Calculated defect formation energy and gap between filled and empty levels of point defects in crystals that contain oxygen

For this exercise I calculated the defect formation energy and gap between filled and empty levels of 14 point defects in crystals that contain oxygen with PBE, running VASP, and collected the results in the table below.

| crystal | crystal structure | defect | defect formation energy (eV) | gap between filled and empty levels (eV) |
|---|---|---|---|---|
| MgZn2O3 | P3m1 | Zn vacancy (site 2 of 2), +0.75% biaxial strain in the (0001) plane, cell of 23 atoms | 5.4 | 0.00 |
| MgZnH4O4 | – | H vacancy (site 1 of 2), sheet, cell of 19 atoms | 2.7 | 0.00 |
| HfSi2SnO8 | I-4m2 | Si vacancy (site 2 of 2), cell of 35 atoms | 13.9 | 0.00 |
| Li4SiO4 | P-1 | Li vacancy (site 1 of 4), cell of 53 atoms | 4.6 | 0.00 |
| Mg2TiO4 | Imma | Mg-on-Ti antisite, cell of 28 atoms | 6.3 | 0.00 |
| LiNbO2 | P6_3/mmc | H interstitial, +1% biaxial strain in the (0001) plane, cell of 33 atoms | 2.3 | 0.00 |
| Sc2SeO2 | I4/mmm | Se vacancy, cell of 44 atoms | 3.0 | 0.03 |
| ZrHf2TiO8 | Cmm2 | O vacancy (site 2 of 4), cell of 23 atoms | 6.3 | 0.04 |
| ZnBeO2 | I-42d | Zn vacancy, cell of 31 atoms | 4.7 | 0.28 |
| TiSiO4 | Cmmm | Si-on-Ti antisite, −2% biaxial strain in the (001) plane, cell of 24 atoms | 1.4 | 1.28 |
| Li2NbBiO6 | R3 | Bi-on-Nb antisite, cell of 40 atoms | 6.6 | 1.52 |
| BiSbO4 | C2/c | Bi-on-Sb antisite, cell of 36 atoms | 2.3 | 1.75 |
| Mg2Al3GaO8 | C2/m | O vacancy (next to 2 Al, 1 Ga and 1 Mg), cell of 27 atoms | 5.9 | 2.55 |
| B3BiO6 | C2 | O vacancy (site 2 of 3), cell of 29 atoms | 4.7 | 2.84 |

In this table, defect formation energy and gap between filled and empty levels are not related in any clear way. The highest defect formation energy in the table belongs to the Si vacancy in HfSi2SnO8 (13.9 eV), the lowest to the Si-on-Ti antisite in TiSiO4 (1.4 eV).